For 12 point defects in crystals that contain germanium, the defect formation energy and maximum gap near the Fermi level were calculated with r2SCAN using GPAW, and the results are given below.

```
crystal     crystal structure                                             defect  defect formation energy (eV)  max. gap near the Fermi level (eV)
Si5Ge2C                   I-4                 Ge-on-C antisite, cell of 32 atoms                          0.78                                0.21
Ge5SnN8                    Pm                  Sn interstitial, cell of 29 atoms                          3.57                                1.19
GeO2                    I-42d                        O vacancy, cell of 23 atoms                          0.54                                4.29
Ge6Te5Se                   Cm         Te vacancy (site 1 of 5), cell of 35 atoms                          2.51                                0.28
SiGe4                   I-4m2         Ge vacancy (site 2 of 5), cell of 49 atoms                          3.53                                0.27
GeSnO4                   Pnc2                       Ge vacancy, cell of 23 atoms                         11.77                                1.43
GeS                         –                Ge vacancy, sheet, cell of 31 atoms                          1.39                                1.93
Si3Ge5                  P-43m        Ge vacancy (next to 4 Ge), cell of 31 atoms                          3.26                                0.27
Si6GeC5                  P31m         Si vacancy (site 3 of 3), cell of 35 atoms                          2.95                                0.94
Ge7Te6Se                   R3  Se-on-Te antisite (site 1 of 2), cell of 28 atoms                         -0.23                                0.63
Ge2SnTe2Se               P3m1         Te vacancy (6-fold site), cell of 23 atoms                          1.89                                0.36
SiGe                       Cm  Ge-on-Si antisite (site 1 of 5), cell of 30 atoms                          0.06                                0.75
```

Of all entries, the O vacancy in GeO2 has the largest maximum gap near the Fermi level (4.29 eV) and the Ge-on-C antisite in Si5Ge2C the smallest (0.21 eV). No clear connection between the maximum gap near the Fermi level and the defect formation energy appears in these data. All defects are neutral. Their energies refer to atoms exchanged with the pure elements.